The densities of states near the Fermi level reported here for 15 crystals that contain lanthanum are calculated values. They were obtained with GPAW, using PBEsol. The mean atomic mass depends only on the chemical formula and is therefore not a result of the calculations.

<table>
<tr><th>crystal</th><th>structure</th><th>DOS within 0.2 eV of the Fermi level (states/eV per atom)</th><th>mean atomic mass (u)</th></tr>
<tr><td>Li6LaSc</td><td>R-3m</td><td>1.28</td><td>28.2</td></tr>
<tr><td>LaAlGa2S6</td><td>P4/mmm</td><td>0.64</td><td>49.8</td></tr>
<tr><td>NaLaZn2Ag2</td><td>Cm</td><td>0.62</td><td>84.7</td></tr>
<tr><td>LaFe2AsN</td><td>Cmcm</td><td>0.60</td><td>67.9</td></tr>
<tr><td>LaCo2As2</td><td>I4/mmm</td><td>0.56</td><td>81.3</td></tr>
<tr><td>LaSi2</td><td>I4_1/amd</td><td>0.51</td><td>65.0</td></tr>
<tr><td>LaAl3Pd2</td><td>P6/mmm</td><td>0.46</td><td>72.1</td></tr>
<tr><td>LaNiAsO</td><td>P4/nmm</td><td>0.42</td><td>72.1</td></tr>
<tr><td>La2CrO4</td><td>I4/mmm</td><td>0.34</td><td>56.3</td></tr>
<tr><td>LaPd2As2</td><td>I4/mmm</td><td>0.32</td><td>100.3</td></tr>
<tr><td>LaLuMgGe2</td><td>Cmmm</td><td>0.31</td><td>96.7</td></tr>
<tr><td>LiLaSnP2</td><td>Pmmm</td><td>0.29</td><td>65.3</td></tr>
<tr><td>LiLaPbP2</td><td>Pmmm</td><td>0.29</td><td>83.0</td></tr>
<tr><td>LaScB4C4</td><td>P4/m</td><td>0.20</td><td>27.5</td></tr>
<tr><td>CsLaGe2O6</td><td>P4/mmm</td><td>0.14</td><td>51.3</td></tr>
</table>

No clear relation between the density of states near the Fermi level and the mean atomic mass is apparent in this table. The density of states near the Fermi level ranges from 0.14 states/eV per atom for CsLaGe2O6 to 1.28 states/eV per atom for Li6LaSc.